## Minimum direct gap and mean nearest-neighbour distance of single layers, calculated values

I computed the minimum direct gap and mean nearest-neighbour distance for 8 single layers with PBE+D3, using Quantum ESPRESSO 7.5, and collect the results in the following table.

```
crystal  minimum direct gap (eV)  mean nearest-neighbour distance (Å)
Al2SeS                     2.701                                2.392
SrPbPI                     1.128                                3.000
Ga2SeS                     2.234                                2.416
SrPbPBr                    1.355                                2.914
CdCl2                      3.935                                2.664
In2SeS                     1.710                                2.603
SnS2                       1.811                                2.591
SrPbPCl                    1.490                                2.840
```

In most cases, the crystal with the larger mean nearest-neighbour distance has the smaller minimum direct gap. Not every pair follows this. For CdCl2 the mean nearest-neighbour distance is 2.664 Å and for Ga2SeS it is 2.416 Å, so CdCl2 has the larger mean nearest-neighbour distance, yet the minimum direct gap of CdCl2, 3.935 eV, is larger than that of Ga2SeS, 2.234 eV. Of the crystals in the table, 3 contain lead. Their mean minimum direct gap is 1.324 eV, against 2.478 eV for the remaining ones.